On the mean nearest-neighbour distance and lattice parameter b of crystals of space group P2/m that contain selenium

Calculations with MACE at the MACE-MPA-0 level furnish the mean nearest-neighbour distance and lattice parameter b of the 18 crystals of space group P2/m that contain selenium collected in the following table. The mean atomic mass requires no calculation, being determined by the composition.

| crystal | mean nearest-neighbour distance (Å) | mean atomic mass (u) | b (Å) |
|---|---|---|---|
| Pb4Te2SeS | 3.12 | 149.38 | 4.489 |
| ZnHgPb6Se8 | 2.78 | 133.81 | 4.430 |
| Sn4Te2SeS | 3.03 | 105.13 | 4.388 |
| ZnCdPb6Se8 | 2.86 | 128.30 | 4.374 |
| Pb8Se5S3 | 3.05 | 134.29 | 4.352 |
| Pb4TeSeSO | 2.75 | 135.43 | 4.305 |
| Pb8SeS7 | 3.01 | 122.56 | 4.275 |
| Pb4TeSeO2 | 2.68 | 133.42 | 4.186 |
| Ge4Te2SeS | 2.83 | 82.09 | 4.107 |
| La4Se3O3 | 2.58 | 84.05 | 3.944 |
| HfPtTe2Se2 | 2.67 | 131.12 | 3.865 |
| IrMoTe2Se2 | 2.57 | 116.89 | 3.863 |
| ScInTe2Se | 2.85 | 98.79 | 3.843 |
| OsMoTe2Se2 | 2.56 | 116.55 | 3.807 |
| RuMoTe2Se2 | 2.56 | 101.69 | 3.709 |
| ScInSeS2 | 2.60 | 60.57 | 3.694 |
| ScInSeO2 | 2.19 | 54.15 | 3.449 |
| TaNb3Se8 | 2.58 | 90.95 | 3.449 |

On the whole, crystals with a larger lattice parameter b also have a larger mean nearest-neighbour distance, though the tendency is not without exceptions. Compare ZnHgPb6Se8 with Pb8SeS7: the lattice parameter b is larger for ZnHgPb6Se8 (4.430 Å, against 4.275 Å), whereas the mean nearest-neighbour distance is smaller (2.78 Å, against 3.01 Å). If one separates the 7 crystals that contain lead from the others, the mean lattice parameter b is 4.344 Å in the first group and 3.829 Å in the second.